## Computed volume per atom and minimum direct gap for crystals that contain oxygen

For 7 crystals that contain oxygen I have computed the volume per atom and minimum direct gap with revPBE, using SIESTA. The results are collected in the table below. Unlike the other columns, the mean atomic mass requires no calculation of the kind described here, since it is fixed by the formula.

```
crystal  structure  volume per atom (Å³)  minimum direct gap (eV)  mean atomic mass (u)
TiO2        P6_222                20.299                      3.4                    27
Ga3InO6         R3                11.169                      1.7                    42
Sr2Cl2O       Cmmm                24.964                      3.9                    52
HfSi2O6       C222                17.407                      5.5                    37
LiRhO2       Fd-3m                10.080                      1.3                    35
LaNbO4       P-4m2                13.133                      2.0                    49
SiPbO3         R32                12.406                      0.9                    57
```

A larger volume per atom goes, in most cases, with a larger minimum direct gap. A counterexample: TiO2 (volume per atom 20.299 Å³, minimum direct gap 3.4 eV) and HfSi2O6 (volume per atom 17.407 Å³, minimum direct gap 5.5 eV). The volume per atom of TiO2 is larger, yet its minimum direct gap is smaller. No crystal in the table exceeds HfSi2O6 in minimum direct gap (5.5 eV), and none falls below SiPbO3 (0.9 eV).